# Calculated surface energy and work function for films that contain copper

For 15 films that contain copper, the surface energy and work function were calculated with r2SCAN, using GPAW, and are collected in the following table.

```
crystal         crystal structure    film  surface energy (J/m²)  work function (eV)
Al4CuRu(11-20)               R-3m   6.1 Å                    1.5                 4.4
TaAlCu2(110)               P4/mmm   6.1 Å                    2.0                 4.4
SrCu2Sb2(100)              P4/nmm   9.0 Å                    0.7                 4.1
Mg2Cu(010)                   Fddd   6.7 Å                    1.1                 3.8
CuIr(11-20)                  R-3m   5.3 Å                    2.5                 5.0
Al3Cu(111)             Cu3Au type   9.0 Å                    0.8                 4.0
CuAg(11-20)                  R-3m   8.3 Å                    1.2                 4.2
CuAg2Sn(100)                 Pmmn   9.2 Å                    0.7                 4.5
Cu6Ag(001)                   C2/m  11.5 Å                    1.9                 4.2
Cu2Ag(11-20)                P-3m1   6.7 Å                    1.2                 4.2
Al6CuRu2(100)                C2/m  12.5 Å                    1.7                 4.0
Ti2Cu(001)                 I4/mmm   5.3 Å                    2.8                 3.9
Cu2PdSn(010)               P2_1/m   4.4 Å                    1.0                 4.6
Zr2Cu(001)                 I4/mmm  16.6 Å                    2.3                 3.8
Al2Cu(11-20)            CdI2 type   5.7 Å                    1.1                 4.5
```

No clear tendency is found when the work function is compared with the surface energy in this set.